Calculated minimum direct gap and ionisation energy of films with (110) faces

In what follows, 7 films with (110) faces are compared by their minimum direct gap and ionisation energy, all calculated with PBEsol in PySCF. Structural relaxation preceded these calculations and was done with PBE.

```
crystal,crystal structure,film,minimum direct gap (eV),ionisation energy (eV)
BaTe(110),rock salt,12.5 Å,1.063,3.30
AlAs(110),zinc blende,6.1 Å,0.495,5.42
AlP(110),zinc blende,9.7 Å,1.219,5.74
CdSe(110),zinc blende,11.0 Å,1.157,5.63
BP(110),zinc blende,8.0 Å,1.109,5.77
InSb(110),zinc blende,9.4 Å,0.687,4.52
CdS(110),zinc blende,10.5 Å,1.481,6.01
```

- The ionisation energy ranges from 3.30 eV for BaTe(110) to 6.01 eV for CdS(110).
- In general, a larger minimum direct gap goes together with a higher ionisation energy, though not in every case.
- An exception appears with BaTe(110) and AlAs(110). Although BaTe(110) has the larger minimum direct gap (1.063 eV against 0.495 eV), its ionisation energy of 3.30 eV is lower than the 5.42 eV of AlAs(110).